**Calculated formation energy, volume per atom and density for crystals of space group C2/c that contain chlorine**

The table below gives the formation energy, volume per atom and density of 8 crystals of space group C2/c that contain chlorine, calculated with PBEsol in VASP.

| crystal | formation energy (eV/atom) | volume per atom (Å³) | density (g/cm³) |
|---|---|---|---|
| CaTiCl5 | -1.9164 | 25.763 | 2.4 |
| Na3ICl2 | -1.6638 | 25.596 | 2.9 |
| Na3I2Cl | -1.5272 | 29.246 | 3.4 |
| Na2Fe3P2Cl2 | -0.3524 | 17.295 | 3.7 |
| Na2Ni3P2Cl2 | -0.5553 | 17.292 | 3.8 |
| Na2Co3P2Cl2 | -0.4241 | 16.657 | 3.9 |
| Cd2P3Cl | -0.3646 | 21.951 | 4.5 |
| Hg2P3Cl | -0.2309 | 21.647 | 6.8 |

The highest density in the table belongs to Hg2P3Cl, at 6.8 g/cm³, and the lowest to CaTiCl5, at 2.4 g/cm³. A higher density usually goes with a higher formation energy in this table. This is a tendency, and it has exceptions. Na2Co3P2Cl2 and Na2Fe3P2Cl2 run against this: Na2Co3P2Cl2 has the higher density (3.9 g/cm³ against 3.7 g/cm³), yet its formation energy is lower (-0.4241 eV/atom against -0.3524 eV/atom). It helps to group the crystals. Those that contain phosphorus, 5 in all, have a mean density of 4.5 g/cm³, while the others come to 2.9 g/cm³. These results do not tell us whether each crystal can be made. Some of them exist only as calculations.